The following table gives the calculated minimum optical phonon frequency, elastic constant C33 and Young's modulus for each of 13 crystals that contain aluminium. All values were obtained with PET-OMat-S in UPET 0.3.1.

<table>
<tr><th>crystal</th><th>min. optical phonon at Γ (cm⁻¹)</th><th>C33 (GPa)</th><th>Young's modulus (GPa)</th></tr>
<tr><td>Al2CoCu (R3m)</td><td>101.4</td><td>238.02</td><td>130.3</td></tr>
<tr><td>AlGa5N6 (R3)</td><td>149.3</td><td>366.50</td><td>281.7</td></tr>
<tr><td>TiAlCoRh (P4mm)</td><td>148.8</td><td>216.31</td><td>180.2</td></tr>
<tr><td>AlCo3SnS2 (R-3m)</td><td>92.2</td><td>228.72</td><td>167.8</td></tr>
<tr><td>La3MnAl2O9 (P4/mmm)</td><td>61.4</td><td>217.16</td><td>244.9</td></tr>
<tr><td>Ti5Al10Rh (P4mm)</td><td>83.2</td><td>188.47</td><td>170.8</td></tr>
<tr><td>AlIn6As3P4 (R3m)</td><td>27.6</td><td>112.11</td><td>76.3</td></tr>
<tr><td>Al2SbAs (R3m)</td><td>57.8</td><td>114.41</td><td>80.8</td></tr>
<tr><td>AlFeCo3Pd3 (P-4m2)</td><td>95.5</td><td>199.95</td><td>130.4</td></tr>
<tr><td>AlCu3Pt4 (I4/mmm)</td><td>75.8</td><td>207.80</td><td>167.5</td></tr>
<tr><td>AlGaIn4N6 (P3m1)</td><td>52.5</td><td>262.61</td><td>170.3</td></tr>
<tr><td>TiCrAlC (P6_3mc)</td><td>97.8</td><td>262.16</td><td>259.1</td></tr>
<tr><td>Al3Ga2As4N (I-4m2)</td><td>62.3</td><td>103.41</td><td>111.4</td></tr>
</table>

A general tendency may be observed here: the higher the elastic constant C33, the higher, as a rule, the Young's modulus. Consider, as a counterexample, Al2CoCu and Ti5Al10Rh. The elastic constant C33 is 238.02 GPa for Al2CoCu and 188.47 GPa for Ti5Al10Rh, whereas the Young's modulus is 130.3 GPa and 170.8 GPa, so the Young's modulus of Al2CoCu is lower despite its higher elastic constant C33. For the 3 crystals that contain arsenic, the mean elastic constant C33 amounts to 109.98 GPa, compared with 238.77 GPa for the remainder of the table. The highest elastic constant C33 in the table belongs to AlGa5N6 (366.50 GPa), the lowest to Al3Ga2As4N (103.41 GPa). With elastic constants C33 of 262.61 GPa and 262.16 GPa, AlGaIn4N6 and TiCrAlC are almost alike in this respect, yet the Young's modulus is 170.3 GPa for the one and 259.1 GPa for the other.